Distance to the site's neighbours, density of states near the Fermi level, change in volume per atom and substitution energy of cadmium-doped crystals

Calculated values of distance to the site's neighbours, density of states near the Fermi level, change in volume per atom and substitution energy are given for 7 cadmium-doped crystals. All calculations were carried out in the unnamed plane-wave code at the r2SCAN level.

```
crystal  crystal structure                      defect  mean distance to neighbours (Å)  DOS within 0.4 eV of the Fermi level (states/eV per atom)  change in volume (%)  substitution energy (eV)
Li7Sn2                Cmmm  Cd-doped, cell of 36 atoms                            3.091                                                      0.228                 0.486                     1.612
Co                     fcc  Cd-doped, cell of 27 atoms                            2.582                                                      0.693                 2.716                     1.569
Fe                     fcc  Cd-doped, cell of 27 atoms                            2.630                                                      0.846                 1.972                     1.131
Al5Mo                 R-3c  Cd-doped, cell of 36 atoms                            2.836                                                      0.204                 1.222                     1.028
AlPd             CsCl type  Cd-doped, cell of 32 atoms                            2.760                                                      0.313                 1.301                     0.933
InPd3               I4/mmm  Cd-doped, cell of 32 atoms                            2.836                                                      0.517                −0.076                     0.760
Sc6In2O              Fm-3m  Cd-doped, cell of 36 atoms                            3.170                                                      1.007                −0.124                     0.642
```

The distance to the site's neighbours and the change in volume per atom largely run in opposite directions: the larger the change in volume per atom, the smaller the distance to the site's neighbours in most cases. Against this tendency, the distance to the site's neighbours of Cd-doped Li7Sn2 (3.091 Å) is larger than that of Cd-doped InPd3 (2.836 Å), even though the change in volume per atom of Cd-doped Li7Sn2 (0.486 %) is larger than that of Cd-doped InPd3 (−0.076 %). The defect energies are calculated for neutral defects, with atoms exchanged with the pure elements.